The table lists change in volume per atom, distance to the site's neighbours and density of states near the Fermi level for 13 point defects in crystals that contain selenium. All values were calculated with PBEsol in VASP 6.6.1.

| crystal | crystal structure | defect | change in volume (%) | mean distance to neighbours (Å) | DOS within 0.4 eV of the Fermi level (states/eV per atom) |
|---|---|---|---|---|---|
| GaIn2Te2Se | P3m1 | 25% Pb | 2.5 | 3.203 | 0.37 |
| TlNi2Se2 | I4/mmm | Cl-doped, cell of 25 atoms | 3.5 | 3.081 | 0.69 |
| ZrTiSeC | R3m | Te-doped, cell of 28 atoms | 1.7 | 2.789 | 0.38 |
| Mg2CdSnSe4 | P4/mmm | Ga-doped, cell of 32 atoms | -0.6 | 2.770 | 0.13 |
| Cd3SeS2 | I4/mmm | 25% As | 1.5 | 2.766 | 0.32 |
| Cu3Se2 | P-42_1m | Li-doped, cell of 30 atoms | 0.4 | 2.548 | 0.55 |
| Ni4As3Se5 | R3 | Al-doped, cell of 24 atoms | 2.7 | 2.541 | 0.48 |
| Mg2Mn3AlSe8 | R-3m | Ga-doped, cell of 28 atoms | -0.6 | 2.475 | 0.42 |
| CuSe2 | Pa-3 | Ni-doped, cell of 24 atoms | -1.1 | 2.426 | 0.55 |
| Cu3AsSe4 | I-42m | Mn-doped, cell of 32 atoms | 1.0 | 2.373 | 0.41 |
| Cu2SeBr | R3m | 14.3% Cl | -1.0 | 2.356 | 0.51 |
| NiSe2 | Pa-3 | S-doped, cell of 24 atoms | -1.0 | 2.356 | 0.60 |
| PdTeSe | P3m1 | C-doped, cell of 27 atoms | -1.2 | 2.049 | 0.44 |

Crystals with a larger distance to the site's neighbours mostly have a larger change in volume per atom as well. The trend is not strict. One exception is Ga-doped Mg2CdSnSe4 compared with Al-doped Ni4As3Se5. The distance to the site's neighbours of Ga-doped Mg2CdSnSe4 is larger (2.770 Å against 2.541 Å). Its change in volume per atom, -0.6 %, is still smaller than the 2.7 % of Al-doped Ni4As3Se5. Ga-doped Mg2Mn3AlSe8 and Mn-doped Cu3AsSe4 also break the pattern. Ga-doped Mg2Mn3AlSe8 has the larger distance to the site's neighbours, 2.475 Å against 2.373 Å. Yet its change in volume per atom is smaller: -0.6 % against 1.0 %. Split the table in two. The 3 crystals that contain nickel average 1.7 % in change in volume per atom, the others 0.3 %.